# Exercise: comparing effective electron mass and band gap across crystals that contain silicon

Using revTPSS as implemented in VASP 6.6.1, the effective electron mass and band gap were calculated for 6 crystals that contain silicon. The results are shown below. The crystal structures used here had been relaxed beforehand with r2SCAN. The mean atomic mass in the table is simply derived from the formula of each crystal.

| crystal | mean atomic mass (u) | electron mass (mₑ) | band gap (eV) |
|---|---|---|---|
| HfSi3O8 (C2/m) | 32.56 | 0.9 | 3.58 |
| MgZnSiGeO6 (Cc) | 28.64 | 0.4 | 3.31 |
| Hg2SiH2O5 (Imm2) | 51.13 | 0.3 | 0.99 |
| Zn4SiSnO8 (F-43m) | 38.31 | 0.2 | 1.44 |
| Si2GeSnO8 (P3m1) | 31.29 | 0.6 | 3.36 |
| SiGeO4 (P321) | 27.45 | 0.6 | 4.18 |

If we order the crystals by band gap, the effective electron mass mostly increases along the list as well. A case that runs against it is Zn4SiSnO8, whose band gap of 1.44 eV exceeds the 0.99 eV of Hg2SiH2O5, while its effective electron mass of 0.2 mₑ is smaller than the value for Hg2SiH2O5, 0.3 mₑ. A mean band gap of 3.62 eV is found for the 3 crystals that contain germanium, and one of 2.00 eV for the rest.